The table below lists lattice parameter a and effective electron mass for 7 crystals of space group F-43m that contain oxygen, calculated with PBE in ABINIT.

```
crystal,a (Å),electron mass (mₑ)
BaSrHfTiO6,8.14,0.7
SrMgTaAlO6,7.74,0.4
BaSrTiSnO6,8.12,0.5
Mg4SiSnO8,8.43,0.3
CaCdCo4O8,8.46,0.9
TlClO4,7.82,0.8
ZrSiO4,8.28,0.7
```

Knowing the effective electron mass of a crystal here tells you little about its lattice parameter a. 3 of the crystals contain strontium. Their mean lattice parameter a is 8.00 Å, compared with 8.25 Å for the rest.